**Calculated net spin moment per atom, mean nearest-neighbour distance and density of states near the Fermi level of films with (010) faces that contain cobalt**

This table holds the net spin moment per atom, mean nearest-neighbour distance and density of states near the Fermi level of 10 films with (010) faces that contain cobalt. All values were computed in the unnamed code at the PBE level.

```
crystal,crystal structure,film,net moment per atom (μB),mean nearest-neighbour distance (Å),DOS within 0.2 eV of the Fermi level (states/eV per atom)
Na2CoRuO4(010),C2/m,7.6 Å,0.56,2.041,0.44
La2CoRuO6(010),P2_1/c,8.6 Å,0.50,2.059,0.54
Fe3Co(010),Cmmm,4.0 Å,2.49,2.397,1.00
Fe2CoNi(010),Cm,7.5 Å,1.96,2.403,0.96
MnFe2Co(010),Imm2,6.0 Å,2.47,2.419,1.29
Fe6CoPd(010),–,"8 Å, Pd at the surface",2.23,2.429,0.93
MnFe6Co(010),–,"8 Å, Mn at the surface",2.52,2.430,1.02
Fe6CoCu(010),–,"8 Å, Cu at the surface",2.17,2.434,0.87
Fe5Co(010),Cmmm,6.0 Å,2.48,2.443,0.99
Al6CoIr5(010),Cmmm,6.4 Å,0.09,2.551,0.52
```

The net spin moment per atom is largest for MnFe6Co(010) (2.52 μB) and smallest for Al6CoIr5(010) (0.09 μB). On the whole, the net spin moment per atom rises with the density of states near the Fermi level: where the density of states near the Fermi level is higher, the net spin moment per atom tends to be larger too.

MnFe2Co(010) and Fe3Co(010) go the other way. Although the density of states near the Fermi level of MnFe2Co(010) is higher (1.29 states/eV per atom versus 1.00 states/eV per atom), its net spin moment per atom of 2.47 μB is smaller than the 2.49 μB found for Fe3Co(010). Split by whether they contain iron, the crystals give mean net spin moments per atom of 2.33 μB (the 7 that do) and 0.38 μB (the rest).